The following table gives the formation energy, density and mean nearest-neighbour distance of 14 crystals of three elements, as calculated with PBE+D3(BJ) in VASP 6.6.1. Unlike the other columns, the mean atomic mass was derived from the formula of each crystal rather than calculated.

| crystal | structure | formation energy (eV/atom) | density (g/cm³) | mean nearest-neighbour distance (Å) | mean atomic mass (u) |
|---|---|---|---|---|---|
| TaWSe4 | Pmmn | -0.6682 | 9.17 | 2.552 | 113.45 |
| NbW3Se8 | Pmm2 | -0.6238 | 8.79 | 2.542 | 106.35 |
| WSeS | Cm | -0.7445 | 8.75 | 2.450 | 98.29 |
| NiPdTe4 | P2/m | -0.3034 | 8.19 | 2.606 | 112.59 |
| W4SeS7 | Cm | -0.8961 | 8.11 | 2.417 | 86.56 |
| NbMoSe4 | Pmma | -0.7558 | 6.89 | 2.549 | 84.12 |
| ZrSnTe4 | P2/m | -0.4559 | 6.54 | 2.904 | 120.06 |
| TiSn3Se8 | P2/m | -0.4990 | 5.89 | 2.645 | 86.31 |
| PtMo3S8 | P-6m2 | -0.6905 | 5.83 | 2.410 | 61.62 |
| VSbF8 | C2/m | -2.4105 | 3.95 | 1.910 | 32.47 |
| MgPbF6 | P4/mmm | -2.3045 | 3.92 | 2.081 | 43.19 |
| Ti3SnS8 | P-3m1 | -1.1263 | 3.72 | 2.440 | 43.23 |
| Ti2Br3Cl3 | Cm | -1.5628 | 3.69 | 2.446 | 55.22 |
| B4AsN3 | P-6m2 | 0.2324 | 2.91 | 1.621 | 20.02 |

Crystals with a higher mean atomic mass generally also had a larger mean nearest-neighbour distance. This did not hold for NbW3Se8 and TiSn3Se8. The mean atomic mass of NbW3Se8, 106.35 u, exceeded that of TiSn3Se8, 86.31 u, but the mean nearest-neighbour distance of NbW3Se8 was smaller, at 2.542 Å against 2.645 Å. The mean nearest-neighbour distance was largest for ZrSnTe4, at 2.904 Å, and smallest for B4AsN3, at 1.621 Å.